Crystals of space group P-43m: band gap, formation energy and mean nearest-neighbour distance

The data set covers 9 crystals of space group P-43m. For each of them the table gives the band gap, formation energy and mean nearest-neighbour distance, calculated with optB88-vdW in VASP 6.6.1.

| crystal | band gap (eV) | formation energy (eV/atom) | mean nearest-neighbour distance (Å) |
|---|---|---|---|
| Mg4TeSe3 | 2.128 | −1.24 | 2.621 |
| Al4PN3 | 0.000 | −1.17 | 2.001 |
| B4PN3 | 1.999 | −0.67 | 1.670 |
| Zn4TeSe3 | 0.863 | −0.63 | 2.515 |
| Cd4TeSe3 | 0.301 | −0.53 | 2.707 |
| Ga4PN3 | 0.000 | −0.36 | 2.053 |
| Hg4TeSe3 | 0.000 | −0.10 | 2.739 |
| In4PN3 | 0.000 | 0.05 | 2.258 |
| Si3Sn5 | 0.000 | 0.15 | 2.677 |

The formation energy is highest for Si3Sn5, at 0.15 eV/atom, and lowest for Mg4TeSe3, at −1.24 eV/atom. The band gap and the formation energy tend to run against each other: where the band gap is larger, the formation energy is mostly lower. This does not hold for Cd4TeSe3 and Al4PN3: Cd4TeSe3 has the larger band gap of the two, 0.301 eV against 0.000 eV, and still the higher formation energy, −0.53 eV/atom against −1.17 eV/atom. In the series Zn4TeSe3 −0.63 eV/atom, Cd4TeSe3 −0.53 eV/atom, Hg4TeSe3 −0.10 eV/atom, only one element changes, moving down a group of the periodic table, and the formation energy rises at every step.